## Band gap, formation energy and volume per atom of crystals of space group Cmc2_1

Each row gives one of 12 crystals of space group Cmc2_1. The columns hold the band gap, formation energy and volume per atom, as calculated with r2SCAN in VASP.

```
crystal      band gap (eV)  formation energy (eV/atom)  volume per atom (Å³)
GeSnTe4                0.0                       -0.06                 33.07
Zn2CdTe3               1.6                       -0.56                 30.62
Ga3As2P                1.3                       -0.47                 21.85
Ag5SbS4                1.0                       -0.19                 21.22
In4CO4                 1.5                       -1.10                 18.57
MoAsP                  0.0                       -0.43                 15.84
ZrTa3Si4               0.0                       -0.54                 15.72
Pd3PtSi2Ge2            0.0                       -0.50                 15.53
Zn3SO2                 1.8                       -1.39                 14.02
LaY2AlO6               5.0                       -3.76                 13.83
Ga4CO4                 3.2                       -1.54                 13.67
Y3ScO6                 4.3                       -3.86                 13.51
```

In this table, the volume per atom tends to be larger where the formation energy is higher. Compare MoAsP with Zn2CdTe3. The formation energy of MoAsP is higher, at -0.43 eV/atom versus -0.56 eV/atom. Its volume per atom, at 15.84 Å³ versus 30.62 Å³, is smaller all the same.

Averaged over the 5 crystals that contain oxygen, the volume per atom is 14.72 Å³. Averaged over all others, it is 21.98 Å³. GeSnTe4 has the largest volume per atom in the table, at 33.07 Å³. Y3ScO6 has the smallest, at 13.51 Å³.